# Minimum optical phonon frequency, formation energy, density and mean nearest-neighbour distance of crystals that contain potassium

Values of minimum optical phonon frequency, formation energy, density and mean nearest-neighbour distance are given for 11 crystals that contain potassium. All were obtained from SevenNet-0 calculations performed with SevenNet.

| crystal | structure | min. optical phonon at Γ (cm⁻¹) | formation energy (eV/atom) | density (g/cm³) | mean nearest-neighbour distance (Å) |
|---|---|---|---|---|---|
| KHf2AlO6 | P4/mmm | −332 | −2.50 | 6.4 | 2.18 |
| KYCu2O4 | Amm2 | −148 | −1.53 | 4.8 | 2.01 |
| KNb2AlO6 | I-42m | −169 | −2.22 | 4.8 | 2.05 |
| K4AgAuBiSb | Cm | 31 | −0.44 | 4.6 | 3.17 |
| K2AlAuI6 | P4/mmm | −31 | −0.91 | 4.5 | 3.01 |
| KNaNb2O6 | R3m | −39 | −2.45 | 4.3 | 2.07 |
| K2Sn2O3 | R-3m | −79 | −1.49 | 3.8 | 2.35 |
| Rb3K3Cu2O2 | P-4m2 | 27 | −0.38 | 2.6 | 2.96 |
| K2VCS | P-6m2 | −55 | 0.31 | 2.5 | 2.60 |
| K2ZnH4 | I4/mmm | 88 | −0.17 | 2.4 | 2.10 |
| KNaO | half-Heusler | 143 | −1.07 | 2.3 | 2.64 |

Of the crystals listed, KNaO has the highest minimum optical phonon frequency (143 cm⁻¹) and KHf2AlO6 the lowest (−332 cm⁻¹). Crystals with a higher density generally have a lower minimum optical phonon frequency. K4AgAuBiSb departs from this tendency: its density is higher than that of K2VCS (4.6 g/cm³ against 2.5 g/cm³), yet its minimum optical phonon frequency is higher (31 cm⁻¹ against −55 cm⁻¹). The tendency is also not followed by K2AlAuI6 relative to K2Sn2O3: with a higher density (4.5 g/cm³ as opposed to 3.8 g/cm³), K2AlAuI6 has a higher minimum optical phonon frequency (−31 cm⁻¹ as opposed to −79 cm⁻¹). Among the crystals, the 3 that contain aluminium average −177 cm⁻¹ in minimum optical phonon frequency, against −4 cm⁻¹ for the remainder.

In the table of phonon frequencies, negative values denote imaginary frequencies. An imaginary frequency indicates that the structure is not stable in this form.